Computed net spin moment per atom, degree of spin polarisation near the Fermi level and density of states near the Fermi level: crystals of space group P4/nmm

This table holds calculated net spin moment per atom, degree of spin polarisation near the Fermi level and density of states near the Fermi level of 6 crystals of space group P4/nmm. Method: r2SCAN, program: VASP.

| crystal | net moment per atom (μB) | degree of spin polarisation (%) | DOS within 0.2 eV of the Fermi level (states/eV per atom) |
|---|---|---|---|
| SrMnPF | 0.984 | 25.9 | 0.4 |
| MnAlGe | 0.791 | 46.2 | 0.3 |
| CaFeSbF | 0.718 | 56.2 | 0.5 |
| CoPdGe | 0.289 | 78.6 | 0.6 |
| Gd2BiN | 3.500 | 92.5 | 0.1 |
| CdCoO2 | 0.755 | 96.6 | 0.4 |

Crystals with a higher density of states near the Fermi level mostly have a smaller net spin moment per atom. SrMnPF does not fit this trend. Its density of states near the Fermi level is higher than that of MnAlGe (0.4 states/eV per atom against 0.3 states/eV per atom), yet its net spin moment per atom is larger (0.984 μB against 0.791 μB). The density of states near the Fermi level is highest for CoPdGe, at 0.6 states/eV per atom, and lowest for Gd2BiN, at 0.1 states/eV per atom.